Using RPBE in VASP, we calculated the volume per atom and density of 19 crystals of space group Pm-3n, and the results are listed below. The mean atomic mass is not a calculated result. It follows directly from the formula.

```
crystal,volume per atom (Å³),mean atomic mass (u),density (g/cm³)
Rb,102.13,85.5,1.4
Tl,33.91,204.4,10.0
Bi,33.42,209.0,10.4
Sn,29.64,118.7,6.7
In,29.61,114.8,6.4
Se,21.44,79.0,6.1
Ga,20.10,69.7,5.8
As,20.09,74.9,6.2
Ag,19.30,107.9,9.3
Ta,19.04,180.9,15.8
Ta3Sb,18.94,166.2,14.6
Ti,18.05,47.9,4.4
Mo,16.27,96.0,9.8
Pd,16.23,106.4,10.9
Zn,16.09,65.4,6.7
V,14.06,50.9,6.0
Ni,11.44,58.7,8.5
Mn,11.02,54.9,8.3
B,6.24,10.8,2.9
```

The table spans volume per atom values from 6.24 Å³ for B up to 102.13 Å³ for Rb. There is a general tendency for the mean atomic mass to be higher in crystals whose volume per atom is larger. Exceptions exist. For Rb, the volume per atom is 102.13 Å³ and the mean atomic mass 85.5 u, for Ta they are 19.04 Å³ and 180.9 u, so the volume per atom of Rb is larger while its mean atomic mass is lower.